Below are 11 crystals that contain strontium with their density and elastic constant C12, each calculated in SIESTA 5.4.2 using PBE.

| crystal | structure | density (g/cm³) | C12 (GPa) |
|---|---|---|---|
| SrTi2PbO6 | Fm-3m | 6.511 | 110 |
| SrNbO3 | cubic perovskite | 5.642 | 88 |
| SrMgF4 | R-3m | 3.785 | 75 |
| Sr2MgWO6 | Fm-3m | 6.232 | 75 |
| SrCdF4 | R-3m | 4.974 | 64 |
| Sr2MgBiO6 | Fm-3m | 5.813 | 49 |
| SrO | rock salt | 4.930 | 48 |
| SrLi4S2Br2 | P4/mmm | 2.591 | 21 |
| SrSe | rock salt | 4.396 | 16 |
| SrCa | CsCl type | 2.308 | 15 |
| SrLi2Ga2 | I4/mmm | 3.571 | -8 |

The elastic constant C12 is highest for SrTi2PbO6, at 110 GPa, and lowest for SrLi2Ga2, at -8 GPa. Across the table, elastic constants C12 and densities mostly rise together. Not every pair follows the rule. The elastic constant C12 of SrMgF4 is higher than that of Sr2MgBiO6, 75 GPa against 49 GPa, yet its density, 3.785 g/cm³, is lower than that of Sr2MgBiO6, 5.813 g/cm³. Averaged over the 5 crystals that contain oxygen, the elastic constant C12 is 74 GPa. The others average 30 GPa.